Here we compare 7 crystals of space group Pmm2. We calculate their degree of spin polarisation near the Fermi level and mean nearest-neighbour distance with PBEsol, using VASP.

| crystal | degree of spin polarisation (%) | mean nearest-neighbour distance (Å) |
|---|---|---|
| Cr2TlBiO6 | 100.0 | 1.955 |
| BaVSO2 | 74.0 | 2.123 |
| CoCu | 68.9 | 2.444 |
| BaMnTeS | 33.0 | 2.656 |
| MnFeNi3Pt3 | 21.9 | 2.574 |
| Co6NiRu | 17.6 | 2.435 |
| Ti2AgPd | 4.4 | 2.746 |

- We find the largest mean nearest-neighbour distance for Ti2AgPd, at 2.746 Å, and the smallest mean nearest-neighbour distance for Cr2TlBiO6, at 1.955 Å.
- Where the mean nearest-neighbour distance is larger, the degree of spin polarisation near the Fermi level tends to be lower.
- BaMnTeS and Co6NiRu break the tendency. The mean nearest-neighbour distance is larger for BaMnTeS (2.656 Å, against 2.435 Å), while the degree of spin polarisation near the Fermi level is higher for BaMnTeS (33.0 %, against 17.6 %).
- For CoCu and Co6NiRu, the mean nearest-neighbour distance is almost equal at 2.444 Å and 2.435 Å, whereas the degree of spin polarisation near the Fermi level comes to 68.9 % and 17.6 %.